### Computed formation energy, maximum zone-centre phonon frequency without LO shift and minimum optical phonon frequency across crystals that contain rhenium

Collected here are the formation energy, maximum zone-centre phonon frequency without LO shift and minimum optical phonon frequency of 9 crystals that contain rhenium, as obtained from MACE-MPA-0 calculations in MACE 0.3.16.

```
crystal            formation energy (eV/atom)  max. phonon at Γ, no LO shift (cm⁻¹)  min. optical phonon at Γ (cm⁻¹)
CrReTe6 (P4/m)                          0.230                                164.20                           -60.48
AlCuRe2 (Pmmm)                          0.198                                303.01                           -68.42
Co5Re3 (Pmm2)                           0.099                                224.22                            64.55
V3Re7 (P3m1)                            0.098                                197.60                          -129.42
GaCo2Re (Heusler)                       0.048                                197.88                           108.97
ScTaV2Re2 (Imm2)                       -0.202                                265.19                            85.37
VReB4 (P-6m2)                          -0.379                                651.99                           150.79
ReO3 (P6_322)                          -1.692                                817.17                           182.62
ReO3 (ReO3 type)                       -1.811                                696.79                           229.73
```

With 0.230 eV/atom, CrReTe6 shows the highest formation energy of the set, whereas ReO3 (ReO3 type), at -1.811 eV/atom, shows the lowest formation energy. Where the formation energy is higher, the minimum optical phonon frequency is mostly lower. Compared with V3Re7, CrReTe6 has the higher formation energy (0.230 eV/atom against 0.098 eV/atom). Even so, its minimum optical phonon frequency is higher: -60.48 cm⁻¹ against -129.42 cm⁻¹. Close in formation energy (0.099 eV/atom and 0.098 eV/atom), the crystals Co5Re3 and V3Re7 are far apart in minimum optical phonon frequency, at 64.55 cm⁻¹ and -129.42 cm⁻¹.

Imaginary phonon frequencies appear in the table with a negative sign. Their presence indicates that the structure, as given, is not a stable form.